Unnamed-code calculations with r2SCAN gave the mean nearest-neighbour distance, band gap and density of the 10 crystals of space group Pm that contain gallium in the table.

```
crystal       mean nearest-neighbour distance (Å)  band gap (eV)  density (g/cm³)
AlGa                                        2.826          0.000            4.846
Ga7SbAs8                                    2.466          0.000            5.232
Sr2AlGaSi2H2                                2.103          0.638            3.619
Ga7BN8                                      1.828          2.660            6.008
Ga7BP8                                      2.237          1.314            4.081
MgScGaSnN4                                  2.015          1.672            4.867
Al4GaIn3                                    2.847          0.000            5.345
Zr3TiAl3Ga                                  2.880          0.000            5.354
ZrTi3Al3Ga                                  2.802          0.000            4.787
Ga7BAs8                                     2.333          0.786            5.320
```

Sorting by band gap roughly reverses the order by mean nearest-neighbour distance, with smaller mean nearest-neighbour distances mostly among crystals of larger band gap. Not every pair fits. Although the band gap of Ga7BP8 is larger than that of Sr2AlGaSi2H2 (1.314 eV, 0.638 eV), its mean nearest-neighbour distance, 2.237 Å, is larger than the 2.103 Å of Sr2AlGaSi2H2. These results say nothing about whether every crystal listed can be made. Some have only been proposed on paper.